## Calculated densities for crystals that contain fluorine

We calculated the densities of 9 crystals that contain fluorine with HSE06, using VASP. The results are shown in the table below. The mean atomic mass is not a result of the calculations. It follows directly from the chemical formula.

\begin{tabular}{lrr}
\hline
crystal & mean atomic mass (u) & density (g/cm³) \\
\hline
LiF (rock salt) & 13 & 2.69 \\
Li2ClF (P4/mmm) & 17 & 2.21 \\
NaF (rock salt) & 21 & 2.79 \\
ScF3 (ReO3 type) & 25 & 2.56 \\
KF (rock salt) & 29 & 2.48 \\
GaF (CsCl type) & 44 & 4.64 \\
GaF (zinc blende) & 44 & 3.22 \\
CdF2 (fluorite) & 50 & 6.24 \\
TaF3 (ReO3 type) & 59 & 5.78 \\
\hline
\end{tabular}

In this table, a higher density mostly comes with a higher mean atomic mass. We should read this as a tendency, since not every pair of crystals follows it. LiF does not follow this pattern. Its density of 2.69 g/cm³ is higher than the 2.48 g/cm³ of KF, yet its mean atomic mass, 13 u, is lower than that of KF (29 u). At first it may seem odd that KF is less dense than LiF while having heavier atoms. The explanation lies in the space each atom occupies: 19.5 Å³ in KF against 8.0 Å³ in LiF. Since density is mean atomic mass over volume per atom, this is enough to make KF the less dense crystal. Look at the series LiF 2.69 g/cm³, NaF 2.79 g/cm³, KF 2.48 g/cm³. The crystals share all elements but one, and that one moves down a group. The density changes along the way, but not always in the same direction.